This page gathers mean nearest-neighbour distance, maximum atomic spin moment and density for 13 crystals of space group Pm-3m. None of these numbers are measured. They come from PBE calculations run in VASP 6.6.1. We list the mean atomic mass for reference. It is obtained from the formula alone. Volumes calculated with PBE tend to be slightly larger than measured, which makes the densities come out slightly too low.

| crystal | mean nearest-neighbour distance (Å) | mean atomic mass (u) | max. spin moment of an atom (μB) | density (g/cm³) |
|---|---|---|---|---|
| VAl3N | 2.18 | 29 | 0.9 | 3.7 |
| Mg3NiO4 | 2.11 | 24 | 1.0 | 4.3 |
| Gd3AlGe | 2.95 | 114 | 6.8 | 5.8 |
| Gd3AlB | 2.73 | 102 | 6.8 | 6.6 |
| Co3AlB | 2.04 | 43 | 0.4 | 6.7 |
| Zr3VN4 | 2.26 | 48 | 1.9 | 6.8 |
| Gd3InC | 2.70 | 120 | 6.8 | 8.1 |
| MnInNi2 | 2.54 | 72 | 3.5 | 8.5 |
| Gd3InN | 2.65 | 120 | 6.8 | 8.6 |
| CdCo3N | 2.08 | 61 | 1.1 | 8.9 |
| Co3InN | 2.08 | 61 | 1.0 | 8.9 |
| Mn3In4Ni8Re | 2.61 | 80 | 3.6 | 9.5 |
| IrCo3C | 2.05 | 76 | 1.3 | 11.7 |

Among these crystals, Gd3AlGe has the largest mean nearest-neighbour distance (2.95 Å) and Co3AlB the smallest (2.04 Å). Crystals with a larger maximum atomic spin moment tend to have a larger mean nearest-neighbour distance as well, though not in every case. An example that breaks the pattern: IrCo3C (maximum atomic spin moment 1.3 μB, mean nearest-neighbour distance 2.05 Å) and VAl3N (maximum atomic spin moment 0.9 μB, mean nearest-neighbour distance 2.18 Å). Although the maximum atomic spin moment of IrCo3C is larger, its mean nearest-neighbour distance is smaller.